For 17 crystals of space group P4_2/mmc, the formation energy and volume per atom were calculated with PBEsol, using VASP, and are listed in the table.

| crystal | formation energy (eV/atom) | volume per atom (Å³) |
|---|---|---|
| AgSnAs | 0.23 | 25.471 |
| TiH | -0.44 | 9.669 |
| SbS2F | -0.18 | 27.662 |
| TlAuPd2 | -0.15 | 16.887 |
| GdPtBi | -0.70 | 25.817 |
| CsKInAgCl6 | -1.40 | 27.471 |
| CsRbNaScF6 | -3.34 | 16.388 |
| CsRbSCl6 | -1.11 | 27.788 |
| LaTiAlPbO6 | -2.90 | 11.406 |
| CsRbSnI6 | -1.10 | 42.257 |
| FeO | -0.98 | 9.720 |
| LiPbP | -0.13 | 25.253 |
| LiO | -1.17 | 10.416 |
| NiO | -0.93 | 9.600 |
| YPtBi | -0.72 | 25.398 |
| LuPtBi | -0.72 | 24.568 |
| MnAlCo2 | -0.31 | 11.155 |

The volume per atom ranges from 9.600 Å³ for NiO to 42.257 Å³ for CsRbSnI6. Across these entries, the volume per atom and the formation energy vary without an evident pattern between them.